## Crystals of the WC type: calculated formation energy, volume per atom and lattice parameter c

The table below lists the formation energy, volume per atom and lattice parameter c of 6 crystals of the WC type, all calculated with PET-MAD-S 1.6 in UPET 0.3.1.

```
crystal  formation energy (eV/atom)  volume per atom (Å³)  c (Å)
CdAg                          -0.06                18.884   4.75
InN                            0.41                13.079   2.93
ZrC                           -0.28                13.666   2.96
VC                            -0.36                 9.049   2.70
InP                            0.11                21.599   3.41
YN                            -1.52                14.697   3.04
```

At one end of the range sits InP, whose volume per atom is 21.599 Å³, and at the other end sits VC, with 9.049 Å³. There is a general tendency for the volume per atom to be larger where the lattice parameter c is larger. A counterexample is CdAg, whose lattice parameter c (4.75 Å) is larger than that of InP (3.41 Å) but whose volume per atom (18.884 Å³) is smaller than the value for InP (21.599 Å³).